Results for crystals of space group P-3m1: minimum optical phonon frequency and volume per atom

Each row of the table is one of 13 crystals of space group P-3m1. The columns hold minimum optical phonon frequency and volume per atom, and these were computed in VASP with PBE+D3(BJ).

```
crystal      min. optical phonon at Γ (cm⁻¹)  volume per atom (Å³)
CaMg2N2                                  191                 12.90
TiS2                                     165                 17.93
La2O3                                    102                 16.22
Mg2PbN2                                   67                 14.38
ZrRe2O8                                   43                 16.72
ZrPtSe4                                   34                 22.24
WTeS                                      28                 20.66
ReSeS                                     25                 17.95
Ga2SeS                                    24                 22.96
ZrHf2Se6                                  21                 24.27
SnBi2Sb2Te7                               20                 32.26
GaInTe2                                   19                 32.58
Zr2Hf3Se10                                15                 24.28
```

For most crystals here, the volume per atom and the minimum optical phonon frequency change in opposite directions. A larger volume per atom usually comes with a lower minimum optical phonon frequency. Not every pair fits. Compare TiS2 (volume per atom 17.93 Å³, minimum optical phonon frequency 165 cm⁻¹) with Mg2PbN2 (volume per atom 14.38 Å³, minimum optical phonon frequency 67 cm⁻¹). The volume per atom is larger for TiS2, and yet the minimum optical phonon frequency is higher. It helps to look at a subset. Among the crystals, 5 contain selenium. Their mean minimum optical phonon frequency is 24 cm⁻¹, against 79 cm⁻¹ for the remaining ones.